The table lists the maximum zone-centre phonon frequency without LO shift, band gap and minimum optical phonon frequency of 10 crystals of space group I4_1/amd that contain oxygen, calculated with PBE in VASP. The mean atomic mass is taken from the formula, not from any calculation.

```
crystal	mean atomic mass (u)	max. phonon at Γ, no LO shift (cm⁻¹)	band gap (eV)	min. optical phonon at Γ (cm⁻¹)
Cu2PbO2	73.3	578.6	0.713	-179.1
HfSnO4	60.2	813.5	2.404	75.2
BiPO4	50.7	962.8	4.351	76.7
NaScO2	25.0	465.0	3.489	111.0
VO2	27.6	586.3	0.000	81.9
CeO2	57.4	457.5	1.676	111.3
ZrSiO4	30.6	971.6	4.591	137.4
CuRhO2	49.6	467.7	0.000	48.0
LuPO4	45.0	1009.3	5.797	123.3
ScPO4	23.3	1025.6	4.535	130.5
```

The minimum optical phonon frequency is highest for ZrSiO4 and lowest for Cu2PbO2, at 137.4 cm⁻¹ and -179.1 cm⁻¹. The minimum optical phonon frequency mostly follows the band gap, being higher in crystals whose band gap is larger. Against this, BiPO4 has a larger band gap than CeO2 (4.351 eV against 1.676 eV) but a lower minimum optical phonon frequency (76.7 cm⁻¹ against 111.3 cm⁻¹).

Calculations with PBE usually give smaller band gaps than measurements do. Negative entries in the phonon table denote imaginary frequencies. Their presence shows that the structure is not stable in this form.